### Crystals of the Cu3Au type that contain lead: lattice parameter a and formation energy

The table lists the lattice parameter a and formation energy of 11 crystals of the Cu3Au type that contain lead, calculated with r2SCAN in VASP 6.6.1. The mean atomic mass in the table is determined by the composition alone and is not an output of the calculations.

| crystal | a (Å) | mean atomic mass (u) | formation energy (eV/atom) |
|---|---|---|---|
| LaPb3 | 4.948 | 190.1 | -0.561 |
| La3Pb | 5.083 | 156.0 | -0.494 |
| Pd3Pb | 4.078 | 131.6 | -0.316 |
| NaPb3 | 4.885 | 161.1 | -0.174 |
| Pt3Pb | 4.098 | 198.1 | -0.117 |
| MgPb3 | 4.861 | 161.5 | -0.009 |
| CdPb3 | 4.891 | 183.5 | 0.044 |
| Cd3Pb | 4.615 | 136.1 | 0.067 |
| Nb3Pb | 4.247 | 121.5 | 0.104 |
| Ni3Pb | 3.768 | 95.8 | 0.163 |
| Ir3Pb | 4.023 | 196.0 | 0.447 |

The lattice parameter a ranges from 3.768 Å for Ni3Pb to 5.083 Å for La3Pb. A larger lattice parameter a is mostly accompanied by a lower formation energy in this table. Compared with Pd3Pb, CdPb3 has a larger lattice parameter a (4.891 Å against 4.078 Å) and nevertheless a higher formation energy (0.044 eV/atom against -0.316 eV/atom). The same deviation occurs for Cd3Pb relative to Pt3Pb. The larger lattice parameter a belongs to Cd3Pb (4.615 Å vs. 4.098 Å), but its formation energy is higher (0.067 eV/atom vs. -0.117 eV/atom). Descending the group in the series Ni3Pb 3.768 Å, Pd3Pb 4.078 Å, Pt3Pb 4.098 Å raises the lattice parameter a at every step.